**Calculated density and mean nearest-neighbour distance for crystals of space group P4mm**

For 20 crystals of space group P4mm we calculated the density and mean nearest-neighbour distance with PBEsol in the unnamed code, and the table collects those values. Keep in mind that the mean atomic mass comes from the formula, not from the calculations.

```
crystal,mean atomic mass (u),density (g/cm³),mean nearest-neighbour distance (Å)
HgSnPb2Te4,155.51,8.3,3.096
Pb4TeSe2S,143.30,8.1,2.943
Ag3Rh3Sb2,109.48,10.9,2.759
SrHg2AsP,118.94,7.3,2.738
Ni3Ag3Sn2,92.14,10.0,2.646
Zr2Si2SeS,58.27,5.6,2.624
Al3Ni2Ag3,65.24,7.6,2.571
Zn2Ni2BiAs,88.67,9.6,2.558
Mg2ZnGeS4,39.36,3.7,2.549
Mn2Ni3Pd3,75.65,10.0,2.532
Mn2Ni3Cu3,59.57,8.7,2.484
TaVSi2P2,58.34,7.0,2.466
BaSnO2,72.01,6.7,2.316
SrSnO2,59.58,5.8,2.255
CaSnO2,47.70,4.5,2.191
TiTaNb2C4,57.83,8.9,2.169
SrZrO3,45.37,5.3,2.158
KLaScTaO6,49.99,6.3,2.127
ZrTiSn2O6,47.25,5.8,1.995
W2SO5,59.97,5.6,1.873
```

There's a tendency here. Where the density is higher, the mean atomic mass is usually higher as well. If you compare TiTaNb2C4 with BaSnO2, it goes against the trend. TiTaNb2C4 has the higher density (8.9 g/cm³ against 6.7 g/cm³), and still its mean atomic mass (57.83 u) is lower than that of BaSnO2 (72.01 u).

Here the extra room wins. BaSnO2 has a volume per atom of 17.909 Å³ against 10.749 Å³ for TiTaNb2C4, and that is why it ends up less dense despite its heavier atoms. We can write down one more exception with Mn2Ni3Pd3 and Pb4TeSe2S. The density is higher for Mn2Ni3Pd3, 10.0 g/cm³ compared with 8.1 g/cm³ for Pb4TeSe2S. For mean atomic mass, though, the value of Mn2Ni3Pd3, 75.65 u, is lower than the value of Pb4TeSe2S, 143.30 u. So Pb4TeSe2S has heavier atoms than Mn2Ni3Pd3 and is still less dense. Density is the mean atomic mass divided by the volume per atom, and the volume per atom of Pb4TeSe2S, 29.283 Å³, is well above the 12.588 Å³ of Mn2Ni3Pd3. That explains it. Averaged over the 3 crystals that contain silver, the density is 9.5 g/cm³, while the others come to 6.9 g/cm³.